Point defects in crystals that contain oxygen: defect formation energy, gap between filled and empty levels and outward shift of the neighbours

The table lists the defect formation energy, gap between filled and empty levels and outward shift of the neighbours of 21 point defects in crystals that contain oxygen, calculated with PBEsol in VASP.

| crystal | crystal structure | defect | defect formation energy (eV) | gap between filled and empty levels (eV) | mean outward shift of neighbours (Å) |
|---|---|---|---|---|---|
| LuScTa2O8 | C2 | Ta vacancy (site 1 of 2), cell of 23 atoms | 16.818 | 0.00 | 0.31 |
| NaSbO3 | R-3 | Sb vacancy, cell of 39 atoms | 13.369 | 0.28 | 0.27 |
| Ba5SrO6 | C2/m | Ba vacancy (site 1 of 3), cell of 23 atoms | 6.641 | 0.00 | 0.25 |
| LaCuSO | P4/nmm | La vacancy, +1% biaxial strain in the (001) plane, cell of 31 atoms | 9.330 | 0.00 | 0.22 |
| BaCaGa4O8 | Imm2 | Ga vacancy, cell of 27 atoms | 9.665 | 0.29 | 0.15 |
| MgGaInO4 | R3m | Ga vacancy, cell of 27 atoms | 9.163 | 0.00 | 0.14 |
| W3MoO12 | P4mm | W vacancy (site 2 of 3), cell of 31 atoms | 19.125 | 0.00 | 0.09 |
| ScGaO3 | P6_3/mmc | Sc-on-Ga antisite, cell of 30 atoms | -4.750 | 2.41 | 0.08 |
| LiInO2 | I4_1/amd | O vacancy, +1.2% biaxial strain in the (001) plane, cell of 31 atoms | 4.073 | 0.69 | 0.06 |
| Mg4HfTiO8 | P222_1 | O vacancy (site 1 of 4), cell of 27 atoms | 6.594 | 0.83 | -0.01 |
| HfTiO4 | Pmc2_1 | O vacancy (next to 2 Ti), cell of 23 atoms | 6.030 | 0.35 | -0.02 |
| Mg2ZnO3 | I4/mmm | Mg-on-Zn antisite, +0.75% biaxial strain in the (001) plane, cell of 30 atoms | -2.862 | 2.72 | -0.03 |
| HfSn3O8 | Pmmm | O vacancy (site 2 of 4), cell of 23 atoms | 4.222 | 0.87 | -0.06 |
| SiGeN2O | Cm | Ge vacancy, cell of 29 atoms | 10.267 | 0.10 | -0.08 |
| Mg2Zn3O5 | Imm2 | O vacancy (site 2 of 3), cell of 29 atoms | 4.818 | 1.65 | -0.10 |
| ScAl3O6 | Cm | O vacancy (next to 1 Al and 2 Sc), cell of 29 atoms | 6.511 | 1.17 | -0.11 |
| MgSiO3 | C2/m | O vacancy (next to 1 Si), cell of 29 atoms | 5.849 | 3.32 | -0.16 |
| CaSO4 | Cmcm | O vacancy (site 2 of 2), cell of 35 atoms | 3.134 | 5.30 | -0.20 |
| GeO2 | P3_221 | Ge vacancy, cell of 26 atoms | 12.020 | 0.35 | -0.21 |
| MgZn5O6 | P3m1 | O vacancy (site 4 of 6), cell of 35 atoms | 3.815 | 1.24 | -0.23 |
| AlGaIn2O6 | Cm | O vacancy (site 4 of 6), cell of 29 atoms | 4.434 | 2.03 | -0.30 |

Of all entries, the defect formation energy is highest for the W vacancy in W3MoO12, at 19.125 eV, and lowest for the Sc-on-Ga antisite in ScGaO3, at -4.750 eV. Defect formation energy and gap between filled and empty levels mostly move in opposite directions in this set. The trend does not hold for the O vacancy in MgSiO3 compared with the O vacancy in MgZn5O6. With a defect formation energy of 5.849 eV against 3.815 eV, the O vacancy in MgSiO3 still has the larger gap between filled and empty levels, 3.32 eV against 1.24 eV. Splitting the table into the 3 crystals that contain zinc and the rest gives mean defect formation energies of 1.924 eV and 7.916 eV.

The defects are neutral, and their energies are for atoms exchanged with the pure elements.